**Crystals that contain zinc and their minimum direct gap and effective electron mass**

Calculations with VASP 6.6.1 at the r2SCAN level have now been completed for 9 crystals that contain zinc, and the table gives their minimum direct gap and effective electron mass. Mean atomic masses were taken from the formulas, not from the calculations.

| crystal | minimum direct gap (eV) | mean atomic mass (u) | electron mass (mₑ) |
|---|---|---|---|
| MgZn3Cd4O8 (Pm) | 0.7 | 50 | 0.147 |
| Ca2ZnH6 (I4/mmm) | 2.6 | 17 | 0.466 |
| CaZn6CdS8 (P-42m) | 2.5 | 50 | 0.204 |
| ZnH8Br2N4 (C2/m) | 5.1 | 19 | 0.589 |
| Mg3Zn2CdO6 (P3m1) | 1.4 | 34 | 0.326 |
| Ti2ZnGeO6 (R3) | 2.0 | 33 | 2.025 |
| Ca5ZnO6 (P-6m2) | 3.0 | 30 | 0.492 |
| Sc3Zn2AlO8 (R-3m) | 3.9 | 30 | 0.402 |
| ZnMoN2 (P6_3/mmc) | 1.7 | 47 | 0.525 |

For minimum direct gap, the range runs from 0.7 eV for MgZn3Cd4O8 up to 5.1 eV for ZnH8Br2N4. Where the minimum direct gap is larger, the mean atomic mass is usually lower. The trend does not hold for CaZn6CdS8 and Mg3Zn2CdO6. Although CaZn6CdS8 has the larger minimum direct gap (2.5 eV against 1.4 eV), its mean atomic mass is higher: 50 u against 34 u. In the comparison of Sc3Zn2AlO8 with Ca2ZnH6, we found a further exception. Here Sc3Zn2AlO8 has the larger minimum direct gap (3.9 eV versus 2.6 eV for Ca2ZnH6), and still its mean atomic mass is higher (30 u versus 17 u). On average, the minimum direct gap comes to 1.5 eV for the 3 crystals that contain cadmium, against 3.0 eV for the rest.